Computed data for single layers that contain sulfur: mean nearest-neighbour distance and band gap

All values in the table were calculated with optB88-vdW in CP2K and give the mean nearest-neighbour distance and band gap of 16 single layers that contain sulfur.

| crystal | mean nearest-neighbour distance (Å) | band gap (eV) |
|---|---|---|
| Pb8SeS7 | 2.72 | 1.7 |
| PbS | 2.70 | 1.8 |
| SnS2 | 2.62 | 1.5 |
| Ge5Sn3Se5S3 | 2.59 | 1.0 |
| PtTeS | 2.56 | 0.8 |
| NbMoSe3S | 2.51 | 0.0 |
| TaS2 | 2.48 | 0.0 |
| W3Se4S2 | 2.48 | 1.6 |
| NbMoSeS3 | 2.46 | 0.0 |
| NbPtSnS6 | 2.46 | 0.0 |
| TaMoS4 | 2.44 | 0.0 |
| TaWS4 | 2.44 | 0.0 |
| NbWS4 | 2.43 | 0.0 |
| ReMoS4 | 2.41 | 0.0 |
| VWS4 | 2.38 | 0.0 |
| MgAlGaS4 | 2.35 | 0.0 |

- As a tendency, a larger band gap is found together with a larger mean nearest-neighbour distance.
- PtTeS runs against this tendency: its mean nearest-neighbour distance is larger than that of W3Se4S2 (2.56 Å vs. 2.48 Å), but its band gap is smaller (0.8 eV vs. 1.6 eV).
- Pb8SeS7 has the largest mean nearest-neighbour distance in the table (2.72 Å), and MgAlGaS4 has the smallest mean nearest-neighbour distance (2.35 Å).